## Work function and density of states near the Fermi level of films that contain germanium

The table below lists the work function and density of states near the Fermi level of 12 films that contain germanium, all of which I calculated with PBEsol in the unnamed plane-wave code.

| crystal | crystal structure | film | work function (eV) | DOS within 0.2 eV of the Fermi level (states/eV per atom) |
|---|---|---|---|---|
| HfMnGe(10-10) | P-62m | 17.0 Å | 3.828 | 0.9 |
| Y2Ni2Ge(100) | – | 8 Å, Ni at the surface | 3.563 | 0.7 |
| WMoSi3Ge(010) | Amm2 | 9.1 Å | 4.377 | 0.5 |
| Pd2Ge(10-10) | P-62m | 17.4 Å | 4.793 | 0.3 |
| Co4SiGe3(010) | Cm | 9.1 Å | 4.919 | 0.8 |
| Ge2As3P5(11-20) | – | 9 Å, Ge at the surface | 4.807 | 0.5 |
| RhGe(001) | P2_13 | 7.3 Å | 4.627 | 0.6 |
| V3GeN(110) | Cmcm | 11.5 Å | 3.894 | 0.8 |
| Sr5Zn2Al3Ge5(11-20) | – | 11 Å, Zn at the surface | 3.312 | 0.4 |
| ThCu2Ge2(100) | I4/mmm | 8.3 Å | 4.119 | 0.5 |
| WGe2(101) | I4/mmm | 12.3 Å | 4.843 | 0.4 |
| Ti2Si2GeC(010) | – | 9 Å, C at the surface | 3.285 | 0.5 |

No crystal here exceeds the work function of Co4SiGe3(010), which is 4.919 eV, and none falls below that of Ti2Si2GeC(010), which is 3.285 eV. Between work function and density of states near the Fermi level there is no evident link in these data.